# Crystals that contain niobium: computed shear modulus and density of states near the Fermi level

We calculate the shear modulus and density of states near the Fermi level of 8 crystals that contain niobium with PBE, using the unnamed plane-wave code, and collect the results in the table below.

| crystal | structure | shear modulus (GPa) | DOS within 0.2 eV of the Fermi level (states/eV per atom) |
|---|---|---|---|
| NbN | WC type | 213.3 | 0.113 |
| ScNb2VB4 | Amm2 | 171.3 | 0.472 |
| Nb3Cr2N5 | C2/m | 126.0 | 0.475 |
| NbWO4 | Cmmm | 121.9 | 0.517 |
| NbCrO4 | Cmmm | 100.1 | 0.158 |
| HfNbO4 | Cmmm | 88.5 | 0.489 |
| TiNbSi2 | Pmmm | 63.6 | 0.604 |
| LiZrNbCu | Pmm2 | 34.9 | 0.821 |

NbN gives the highest shear modulus, 213.3 GPa. At the other end, LiZrNbCu gives 34.9 GPa. In most cases a higher shear modulus comes with a lower density of states near the Fermi level. A case that does not fit is the comparison of Nb3Cr2N5 (shear modulus 126.0 GPa, density of states near the Fermi level 0.475 states/eV per atom) with NbCrO4 (shear modulus 100.1 GPa, density of states near the Fermi level 0.158 states/eV per atom), where the higher shear modulus is accompanied by a higher density of states near the Fermi level.